The table lists the estimated Vickers hardness, lattice parameter c, volume per atom and lattice parameter b of 8 crystals of space group P1 that contain nitrogen, calculated with PET-MAD-S 1.6 in UPET.

\begin{tabular}{lrrrr}
\hline
crystal & estimated Vickers hardness (GPa) & c (Å) & volume per atom (Å³) & b (Å) \\
\hline
Si2Ge3SnN8 & 15.9 & 5.8940 & 11.261 & 5.89 \\
Al3GaPN3 & 13.3 & 6.6565 & 12.636 & 6.27 \\
Al7GaP4N4 & 11.5 & 6.9931 & 14.822 & 6.90 \\
Al4B2P5N & 11.4 & 6.1191 & 15.459 & 6.04 \\
Al5Ga3P4N4 & 11.1 & 7.0077 & 15.016 & 6.92 \\
Al3Ga5P4N4 & 11.0 & 7.0228 & 15.133 & 6.96 \\
Ga3In2AsN4 & 10.4 & 5.9999 & 14.837 & 5.96 \\
AlIn5SbAs3PN & 4.5 & 7.1785 & 25.381 & 7.16 \\
\hline
\end{tabular}

- The estimated Vickers hardness is mostly lower where the volume per atom is larger, though not in every case.
- The tendency does not hold for Al4B2P5N and Ga3In2AsN4. The volume per atom of Al4B2P5N is larger, 15.459 Å³ against 14.837 Å³, but its estimated Vickers hardness, 11.4 GPa, is higher than that of Ga3In2AsN4, 10.4 GPa.
- Si2Ge3SnN8 shows the highest estimated Vickers hardness, 15.9 GPa, while AlIn5SbAs3PN shows the lowest estimated Vickers hardness, 4.5 GPa.